### Mean nearest-neighbour distance and density across crystals that contain sulfur

SevenNet 0.13.0 calculations at the SevenNet-0 level gave the mean nearest-neighbour distance and density of the 18 crystals that contain sulfur listed here.

```
crystal       structure  mean nearest-neighbour distance (Å)  density (g/cm³)
Pb4Se3S           Pm-3m                                3.084             7.77
Pb4Te2SeS          Pmmm                                3.157             7.70
ReMoTe2S2          Imm2                                2.508             7.25
Lu2S3              R-3c                                2.658             6.20
CdZnS2             R-3m                                2.621             5.36
Cd5Se2S3             Cm                                2.597             4.90
TaAlS4           I4_1md                                2.376             4.62
CoCu2SnS4          Fmm2                                2.302             4.57
AlGaCd2As2S2         Pm                                2.427             4.52
Zn4As2S            P3m1                                2.347             4.47
Zn3CdS4            P3m1                                2.375             4.19
Ga2TeS2          I4_1md                                2.360             4.06
MnCdS2              R3m                                2.462             3.99
LiGa2AgS4         I-42m                                2.366             3.75
MgZnS2           P4/mmm                                2.583             3.69
Zn3BeS4            P3m1                                2.268             3.67
Li2Ga2SO3            Pc                                1.963             3.67
Mg3CdS4            P3m1                                2.479             2.73
```

The largest mean nearest-neighbour distance belongs to Pb4Te2SeS, the smallest to Li2Ga2SO3. Crystals with a larger mean nearest-neighbour distance mostly have a higher density. One exception: Mg3CdS4 has a larger mean nearest-neighbour distance than CoCu2SnS4 (2.479 Å against 2.302 Å), while its density is lower (2.73 g/cm³ against 4.57 g/cm³). Likewise, MgZnS2 has a larger mean nearest-neighbour distance than TaAlS4 (2.583 Å against 2.376 Å), while its density is lower: 3.69 g/cm³ against 4.62 g/cm³. For ReMoTe2S2 and MnCdS2, the mean nearest-neighbour distance is close (2.508 Å, 2.462 Å), while the density is not (7.25 g/cm³, 3.99 g/cm³).